Electronic permittivity, static permittivity and band gap for a set of crystals of space group I4/m that contain oxygen

Calculations with PBEsol in VASP provided the electronic permittivity, static permittivity and band gap of 8 crystals of space group I4/m that contain oxygen, which are summarized in the table below.

| crystal | electronic relative permittivity | static relative permittivity | band gap (eV) |
|---|---|---|---|
| Ba2CaMoO6 | 4.9 | 31 | 2.2 |
| Ca2ScVO6 | 6.8 | 261 | 1.6 |
| Sr2TiPbO6 | 5.8 | 43 | 1.7 |
| Sr2TaInO6 | 4.5 | 27 | 4.2 |
| MgMoPb2O6 | 7.4 | 182 | 1.4 |
| Sr2ZrSnO6 | 4.4 | 26 | 4.1 |
| Ca2ZnMoO6 | 5.6 | 105 | 2.2 |
| Ba2ZrHfO6 | 4.8 | 45 | 3.3 |

At the upper end of the band gap column stands Sr2TaInO6 with 4.2 eV. At the lower end stands MgMoPb2O6 with 1.4 eV. There is a general tendency for the band gap to be smaller in crystals whose electronic permittivity is higher.

Not every pair follows the rule. For Sr2TaInO6 the electronic permittivity is 4.5 and for Sr2ZrSnO6 it is 4.4, yet the band gap of Sr2TaInO6 (4.2 eV) is larger than that of Sr2ZrSnO6 (4.1 eV). Among the entries, 3 contain strontium. Their mean band gap is 3.3 eV, compared with 2.1 eV for the rest.